**Computed effective electron mass and band gap across crystals that contain germanium**

Calculated with rSCAN in VASP, the effective electron mass and band gap of 11 crystals that contain germanium are collected in the table below. All geometries come from an earlier relaxation with PBE.

| crystal | structure | electron mass (mₑ) | band gap (eV) |
|---|---|---|---|
| Si3Ge5Sn2 | Cm | 0.13 | 0.30 |
| Ge5SnN8 | Pm | 0.21 | 1.78 |
| SiGeSnN4 | Pm | 0.28 | 1.93 |
| HfGe5N8 | Pm | 0.26 | 2.01 |
| Li4GeS3O | Cmc2_1 | 0.79 | 2.18 |
| In2Ge2O7 | C2/m | 0.25 | 2.34 |
| Cd2SiGeO6 | R3 | 0.25 | 2.37 |
| Li4GeS4 | Cmcm | 0.66 | 2.37 |
| Si2GeSnO8 | Pm | 0.33 | 2.66 |
| LaTaGe2O8 | I-4m2 | 0.45 | 3.44 |
| HfGeO4 | P2/c | 0.83 | 4.31 |

Of all entries, HfGeO4 has the largest effective electron mass at 0.83 mₑ, while Si3Ge5Sn2 has the smallest at 0.13 mₑ. As a general tendency, a larger band gap goes with a larger effective electron mass in this table. Against the tendency, Si2GeSnO8 shows a larger band gap than Li4GeS3O (2.66 eV vs. 2.18 eV), while its effective electron mass is smaller (0.33 mₑ vs. 0.79 mₑ). In2Ge2O7 and SiGeSnN4 form a further exception. In2Ge2O7 has the larger band gap (2.34 eV against 1.93 eV), yet its effective electron mass (0.25 mₑ) is smaller than that of SiGeSnN4 (0.28 mₑ). Close in band gap (2.34 eV vs. 2.37 eV), In2Ge2O7 and Li4GeS4 still differ clearly in effective electron mass: 0.25 mₑ against 0.66 mₑ.

As a caveat, a calculation of this type cannot confirm that all of these crystals can be made. Some are known only on paper.